## Calculated distance to the site's neighbours, change in volume per atom and density of states near the Fermi level of point defects in crystals that contain niobium

The table that follows reports the distance to the site's neighbours, change in volume per atom and density of states near the Fermi level of 11 point defects in crystals that contain niobium, each calculated with PBE+D3(BJ) in VASP 6.6.1.

\begin{tabular}{lrrrrr}
\hline
crystal & crystal structure & defect & mean distance to neighbours (Å) & change in volume (\%) & DOS within 0.4 eV of the Fermi level (states/eV per atom) \\
\hline
NbS2 & CdI2 type & Br-doped, +1\% biaxial strain in the (0001) plane, cell of 27 atoms & 2.7204 & 1.645 & 0.398 \\
Nb2Mo2Se7S & P3m1 & 25\% Sb & 2.7134 & 2.118 & 0.354 \\
TiNbSn2S8 & P3m1 & Bi-doped, cell of 36 atoms & 2.6787 & 1.194 & 0.312 \\
TaNbTe2Se2 & P-6m2 & Al-doped, cell of 24 atoms & 2.6285 & 0.722 & 0.707 \\
Nb2Se3S & P3m1 & As-doped, cell of 24 atoms & 2.5617 & 0.727 & 0.659 \\
NbWSe4 & P-3m1 & Mo-doped, cell of 36 atoms & 2.5464 & -0.124 & 0.386 \\
NbSbS4 & P-6m2 & W-doped, cell of 24 atoms & 2.4440 & -0.746 & 0.479 \\
NbSeS & P-6m2 & Mo-doped, cell of 24 atoms & 2.4360 & -1.069 & 0.646 \\
NbMoSe2S2 & P-6m2 & Fe-doped, cell of 24 atoms & 2.4307 & -1.199 & 0.490 \\
NbWSe2S2 & P-6m2 & 25\% P & 2.4111 & -2.622 & 0.377 \\
HfNbS4 & P-3m1 & 6.25\% N & 2.0382 & -2.543 & 0.370 \\
\hline
\end{tabular}

Within this table, the density of states near the Fermi level and the change in volume per atom show no clear relation to each other. The density of states near the Fermi level ranges from 0.312 states/eV per atom for Bi-doped TiNbSn2S8 up to 0.707 states/eV per atom for Al-doped TaNbTe2Se2. The mean density of states near the Fermi level is 0.517 states/eV per atom among the 7 crystals that contain selenium and 0.390 states/eV per atom among the rest.